Calculated density of states near the Fermi level and work function, films with (001) faces

Below are 21 films with (001) faces with their density of states near the Fermi level and work function. All values are calculated: RPBE, run in SIESTA 5.4.2. The geometries come from an earlier PBE relaxation.

| crystal | crystal structure | film | DOS within 0.2 eV of the Fermi level (states/eV per atom) | work function (eV) |
|---|---|---|---|---|
| WMo6(001) | C2/m | 5.2 Å | 1.2 | 3.08 |
| Fe(001) | bcc | 14.2 Å | 1.0 | 3.19 |
| FeNi(001) | Cccm | 6.2 Å | 1.0 | 3.61 |
| Ta2NbC3(001) | Immm | 4.8 Å | 0.6 | 3.78 |
| Al2Co(001) | P2/m | 6.3 Å | 0.6 | 4.14 |
| SrAg2Hg(001) | Cmcm | 7.5 Å | 0.5 | 2.90 |
| LaMnSi2(001) | Cmcm | 6.0 Å | 0.5 | 3.13 |
| HfAl2Pd3(001) | – | 7 Å, Hf at the surface | 0.5 | 3.08 |
| InTe(001) | – | 9 Å, In at the surface | 0.4 | 4.39 |
| HfTi2N3(001) | Immm | 18.5 Å | 0.4 | 2.85 |
| Al2Pd3Pt(001) | – | 7 Å, Pt at the surface | 0.4 | 4.55 |
| NiSi(001) | Pnma | 11.3 Å | 0.4 | 4.19 |
| Al3Ag2(001) | C2/m | 15.0 Å | 0.4 | 4.03 |
| TiN(001) | rock salt | 6.4 Å | 0.4 | 2.59 |
| InCd2Te3(001) | – | 9 Å, Cd at the surface | 0.4 | 4.19 |
| Zn2InTe3(001) | – | 9 Å, Zn at the surface | 0.3 | 4.10 |
| Al2Pd3Ge(001) | – | 7 Å, Ge at the surface | 0.3 | 4.18 |
| AlPd(001) | – | 7 Å, Al at the surface | 0.3 | 4.17 |
| HfN(001) | rock salt | 18.2 Å | 0.3 | 1.82 |
| ZrHfC2(001) | – | 9 Å, Zr at the surface | 0.2 | 3.33 |
| HfC(001) | rock salt | 13.9 Å | 0.1 | 3.71 |

Of all entries, Al2Pd3Pt(001) has the largest work function (4.55 eV) and HfN(001) the smallest (1.82 eV). The density of states near the Fermi level does not track the work function here, as far as I can see.